Band gaps for a set of crystals of space group Pnnm

We ran LDA (VWN) calculations in FLEUR MaX-R8.1 for 13 crystals of space group Pnnm and report their band gaps in the following table. The crystal structures were relaxed beforehand with PBEsol, a different method from the one used for these values. The mean atomic mass is not a result of the calculations. It follows directly from the formula.

| crystal | band gap (eV) | mean atomic mass (u) |
|---|---|---|
| CdCl2 | 2.435 | 61.1 |
| CaCl2 | 5.187 | 37.0 |
| CrSb2 | 0.000 | 98.5 |
| MoSb2 | 0.000 | 113.2 |
| RuSb2 | 0.000 | 114.9 |
| FeSe2 | 0.274 | 71.3 |
| SrCl2 | 4.982 | 52.8 |
| InS | 0.736 | 73.4 |
| FeAs2 | 0.230 | 68.6 |
| WSb2 | 0.000 | 142.5 |
| NiAs2 | 0.000 | 69.5 |
| FeTe2 | 0.000 | 103.7 |
| FeS2 | 0.848 | 40.0 |

The series FeS2 0.848 eV, FeSe2 0.274 eV, FeTe2 0.000 eV replaces one element by the next heavier member of its group, and the band gap drops each time. In most cases, the crystal with the higher mean atomic mass has the smaller band gap. Against the tendency, the band gap of InS is larger than that of FeAs2 (0.736 eV against 0.230 eV), even though InS has the higher mean atomic mass (73.4 u against 68.6 u). Averaged over the 3 crystals that contain chlorine, the band gap is 4.201 eV. For the rest it is 0.209 eV.

Keep in mind that LDA (VWN) usually gives band gaps that are smaller than measured.